We computed the volume per atom and band gap of 12 crystals that contain cadmium at the RPBE level in SIESTA 5.4.2, and the table gathers the values.

```
crystal            volume per atom (Å³)  band gap (eV)
ZnCdO2 (P4/mmm)                    12.3           0.00
Mg2CdO3 (Cm)                       14.3           1.48
TiCdSO2 (P4/mmm)                   15.3           0.00
Zn4GaCdOs2 (R-3m)                  15.4           0.00
Al11Cd (Amm2)                      17.2           0.00
CdAu4 (R-3m)                       19.3           0.00
CdNiPCl (I-4m2)                    20.3           0.00
ZnCdSeS (R3m)                      25.6           1.28
CdPbTeS (R3m)                      29.0           0.45
La2CdSi (Amm2)                     30.0           0.00
La2CdSn (Amm2)                     33.6           0.00
La2CdPb (Amm2)                     34.6           0.00
```

Knowing the volume per atom of a crystal in this set says little about its band gap. The volume per atom is largest for La2CdPb (34.6 Å³) and smallest for ZnCdO2 (12.3 Å³).

Compared with measurements, band gaps from RPBE are usually on the small side.